The unnamed code was used to calculate formation energy, density and mean nearest-neighbour distance at the r2SCAN+rVV10 level for 10 crystals of space group P4/mmm that contain selenium, and the table reports the values obtained. The column for mean atomic mass is derived from the composition alone.

```
crystal	formation energy (eV/atom)	density (g/cm³)	mean atomic mass (u)	mean nearest-neighbour distance (Å)
Mg2ZnCdSe4	-1.01	5.47	68	2.740
Sn4Te2SeS	-0.31	6.06	105	3.064
Zn2In2Se3S	-0.56	6.25	79	2.752
Cd4Te2SeS	-0.49	6.89	102	2.905
Sn2Pb2TeSe2S	-0.49	7.03	121	2.998
Pb4Te2SeS	-0.54	7.97	149	3.145
CaPd5Se	-0.45	9.17	93	2.626
Hg4Te2SeS	-0.06	9.73	146	2.910
ZnPd5Se	-0.35	10.40	97	2.588
CdPd5Se	-0.33	10.63	103	2.606
```

In general, where the mean atomic mass is higher, the mean nearest-neighbour distance is larger too. The tendency does not hold for ZnPd5Se compared with Mg2ZnCdSe4. Although the mean atomic mass of ZnPd5Se is higher (97 u against 68 u), its mean nearest-neighbour distance, 2.588 Å, is smaller than the 2.740 Å of Mg2ZnCdSe4.